**Crystals of space group F-43m, calculated formation energy and effective hole mass**

The following table gives formation energy and effective hole mass for 8 crystals of space group F-43m. These are calculated values, obtained with the unnamed code at the r2SCAN level. The mean atomic mass column comes from the formula alone and involves no calculation.

```
crystal	mean atomic mass (u)	formation energy (eV/atom)	hole mass (mₑ)
BaCaHfTiO6	50	-3.4636	1.237
BaTaAlPbO6	65	-2.8631	0.868
Na4WMoO8	36	-2.2889	6.021
MgIn4HgS8	67	-0.8654	1.202
Al2AsP	40	-0.6830	0.307
TiAl2Ru	51	-0.6366	0.594
TiMnIrGe	92	-0.5176	0.340
Cu8SeO3	53	-0.2451	0.497
```

A larger effective hole mass tends to go with a lower formation energy, although not in every case. This does not hold for every pair. Cu8SeO3 has the larger effective hole mass (0.497 mₑ against 0.307 mₑ for Al2AsP), yet its formation energy is higher: -0.2451 eV/atom against -0.6830 eV/atom.

Of the crystals listed, Cu8SeO3 has the highest formation energy (-0.2451 eV/atom) and BaCaHfTiO6 the lowest (-3.4636 eV/atom). For the 4 entries that contain oxygen, the mean formation energy is -2.2152 eV/atom. The remaining entries have a mean of -0.6756 eV/atom.